Work function and density of states near the Fermi level of films that contain aluminium

Listed here are 7 films that contain aluminium together with their work function and density of states near the Fermi level. The values come from PBE+D4 calculations run in CP2K. These calculations start from structures that had already been relaxed with PBEsol.

```
crystal              crystal structure                     film  work function (eV)  DOS within 0.2 eV of the Fermi level (states/eV per atom)
AlCu2Ag2(110)                     I4mm                    6.3 Å                 4.6                                                       0.37
Sr2Ca3Al5Si5(11-20)                  –  10 Å, Sr at the surface                 3.9                                                       0.43
CaAlSi(11-20)                        –  10 Å, Ca at the surface                 4.4                                                       0.44
Ba2Ca3Al5Si5(11-20)                  –  10 Å, Ba at the surface                 3.2                                                       0.45
Ca3Al5Cd2Si5(11-20)                  –  10 Å, Cd at the surface                 4.7                                                       0.46
Al2Cu(101)                      I4/mcm                    3.8 Å                 4.6                                                       0.52
AlInTeC(11-20)                     R3m                    5.3 Å                 4.2                                                       0.60
```

The largest work function in the table belongs to Ca3Al5Cd2Si5(11-20), at 4.7 eV, and the smallest to Ba2Ca3Al5Si5(11-20), at 3.2 eV. Knowing the work function of a crystal here says little about its density of states near the Fermi level.